## Band gap, effective electron mass, mean nearest-neighbour distance and formation energy in crystals of space group Amm2 that contain oxygen from calculations

For 7 crystals of space group Amm2 that contain oxygen, the band gap, effective electron mass, mean nearest-neighbour distance and formation energy were calculated with PBE. The calculations were done in VASP 6.6.1. The table shows the results.

| crystal | band gap (eV) | electron mass (mₑ) | mean nearest-neighbour distance (Å) | formation energy (eV/atom) |
|---|---|---|---|---|
| Ba3ZrHfSnO9 | 3.429 | 0.56 | 2.2694 | -2.96 |
| Sr2ZrSnO6 | 2.356 | 0.31 | 2.2214 | -2.74 |
| BaZr2PbO6 | 3.403 | 0.66 | 2.1928 | -2.89 |
| SrZrO3 | 3.425 | 0.69 | 2.1750 | -3.28 |
| Na12CuAgAu2O8 | 1.461 | 1.01 | 2.1469 | -1.10 |
| ZrHf3O8 | 4.397 | 0.93 | 2.0662 | -3.49 |
| ZrHfGe2O6 | 2.524 | 0.59 | 1.9605 | -2.39 |

Crystals with a larger band gap tend to have a lower formation energy. This is a general trend and not a strict rule. One exception can be seen when Ba3ZrHfSnO9 is compared with SrZrO3. Ba3ZrHfSnO9 has the larger band gap, 3.429 eV against 3.425 eV. But its formation energy is higher, -2.96 eV/atom against -3.28 eV/atom. Of all crystals in the table, ZrHf3O8 has the largest band gap, at 4.397 eV. Na12CuAgAu2O8 has the smallest band gap, at 1.461 eV.